**Calculated ionisation energy, electron affinity and minimum direct gap for films that contain selenium**

r2SCAN calculations in VASP supplied the ionisation energy, electron affinity and minimum direct gap of the 9 films that contain selenium in the following table. Structural relaxation preceded these calculations and was done with PBEsol.

| crystal | crystal structure | film | ionisation energy (eV) | electron affinity (eV) | minimum direct gap (eV) |
|---|---|---|---|---|---|
| Mg3Se2S(100) | I-4m2 | 6.2 Å | 6.122 | 2.91 | 3.36 |
| MgZnSeS(11-20) | R3m | 4.0 Å | 6.337 | 3.09 | 3.25 |
| CaSe(001) | rock salt | 5.9 Å | 5.130 | 2.25 | 2.88 |
| RuSe2(001) | Pa-3 | 5.9 Å | 4.996 | 4.34 | 0.66 |
| Cd2HgSe2S(100) | Imm2 | 6.4 Å | 5.764 | 4.26 | 1.51 |
| GeSe2(110) | I-42d | 10.2 Å | 6.335 | 4.67 | 1.69 |
| Pb2SeS(11-20) | P3m1 | 7.6 Å | 4.725 | 2.96 | 2.02 |
| Pb5TeSe4(11-20) | R-3m | 8.7 Å | 4.890 | 3.64 | 1.33 |
| Sb4Te5Se(010) | C2/m | 8.5 Å | 4.886 | 4.13 | 0.87 |

The largest electron affinity belongs to GeSe2(110) (4.67 eV) and the smallest to CaSe(001) (2.25 eV). On the whole, the minimum direct gap is smaller where the electron affinity is larger. The tendency fails for GeSe2(110) relative to Sb4Te5Se(010): the electron affinity is larger for GeSe2(110) (4.67 eV, as against 4.13 eV), whereas the minimum direct gap is larger (1.69 eV, as against 0.87 eV). The electron affinity hardly separates Mg3Se2S(100) (2.91 eV) from Pb2SeS(11-20) (2.96 eV), yet the minimum direct gap does, at 3.36 eV and 2.02 eV.